Calculations with optB88-vdW, carried out in CP2K, give the energy above the bulk and density of states near the Fermi level of the 10 single layers listed below.

```
crystal    energy above the bulk (J/m²)  DOS within 0.2 eV of the Fermi level (states/eV per atom)
ScCuAsCl                           0.38                                                       0.99
CaSiTe3                            0.38                                                       0.71
HfWSe4                             0.41                                                       0.60
NbSnSe4                            0.42                                                       0.53
TaSnS4                             0.44                                                       0.41
HfTaSe2S2                          0.46                                                       0.37
LaYC2I2                            0.27                                                       0.27
ZnSiS3                             0.46                                                       0.26
Si3SnPbC3                          0.46                                                       0.23
Nb2PdS6                            0.46                                                       0.17
```

In most cases, a crystal with a higher density of states near the Fermi level has a lower energy above the bulk. For HfWSe4 and LaYC2I2 the tendency does not hold. With 0.60 states/eV per atom, the density of states near the Fermi level of HfWSe4 is higher than the 0.27 states/eV per atom of LaYC2I2, yet its energy above the bulk, 0.41 J/m², is higher than 0.27 J/m².